### Table of band gaps for crystals that contain fluorine

For 16 crystals that contain fluorine, band gaps were calculated with GLLB-SC using GPAW and are tabulated below. The crystal structures had been relaxed with rev-vdW-DF2 before these calculations. The formula alone gives the mean atomic mass. It is not a calculated result.

| crystal | structure | mean atomic mass (u) | band gap (eV) |
|---|---|---|---|
| SnF2 | P2_12_12_1 | 52 | 5.276 |
| Sn2AsF | Pmn2_1 | 83 | 0.713 |
| SiSnSe2F2 | Pmn2_1 | 57 | 2.312 |
| SiSnS2F2 | Pmn2_1 | 41 | 2.546 |
| Ge2NF | Pmn2_1 | 45 | 1.255 |
| GeF2 | P2_12_12_1 | 37 | 6.346 |
| MgPbF4 | Pmn2_1 | 51 | 7.183 |
| MoSiN2F4 | Amm2 | 29 | 3.914 |
| BaSnF4 | P4/nmm | 55 | 5.710 |
| Sn2OF2 | C2/m | 58 | 4.039 |
| ZnPb2F6 | Immm | 66 | 6.621 |
| AsF5 | I4/m | 28 | 6.555 |
| ClF3 | Cmc2_1 | 23 | 4.731 |
| CdSnF4 | R-3m | 51 | 3.590 |
| CaSnI2F2 | P4mm | 75 | 3.608 |
| TlF | Pbcm | 112 | 5.200 |

Across the table, band gap and mean atomic mass vary without a clear relation. For SnF2 the band gap is 5.276 eV and the mean atomic mass 52 u, for TlF they are 5.200 eV and 112 u. Similar band gap, clearly different mean atomic mass.